**Computed mean nearest-neighbour distance and work function for films that contain indium**

The table collects PBE results from VASP for the mean nearest-neighbour distance and work function of 10 films that contain indium.

```
crystal,crystal structure,film,mean nearest-neighbour distance (Å),work function (eV)
InCuO2(10-10),R-3m,4.8 Å,1.8869,5.522
YSc2In2N5(100),C2/m,4.7 Å,2.1561,5.004
AlInPt(110),half-Heusler,6.6 Å,2.6315,4.386
InNi2Sb(100),Pmn2_1,3.8 Å,2.3948,4.317
Al3InCu2(110),Fmm2,4.4 Å,2.5277,4.302
In3Ni2(10-10),P-3m1,3.8 Å,2.5080,4.125
In2Au(100),P4/nmm,5.3 Å,2.9612,4.045
Al5In(010),C2/m,9.1 Å,2.8349,3.966
SrIn2P2(11-20),P6_3/mmc,6.2 Å,2.6293,3.963
SrIn2Pt(001),Cmcm,16.0 Å,2.8873,3.846
```

With 2.9612 Å, In2Au(100) tops the table in mean nearest-neighbour distance, and InCuO2(10-10) comes last with 1.8869 Å. The mean nearest-neighbour distance mostly decreases as the work function increases: a larger work function usually comes with a smaller mean nearest-neighbour distance. AlInPt(110) departs from this trend: its work function is larger than that of In3Ni2(10-10) (4.386 eV against 4.125 eV), yet its mean nearest-neighbour distance is larger (2.6315 Å against 2.5080 Å).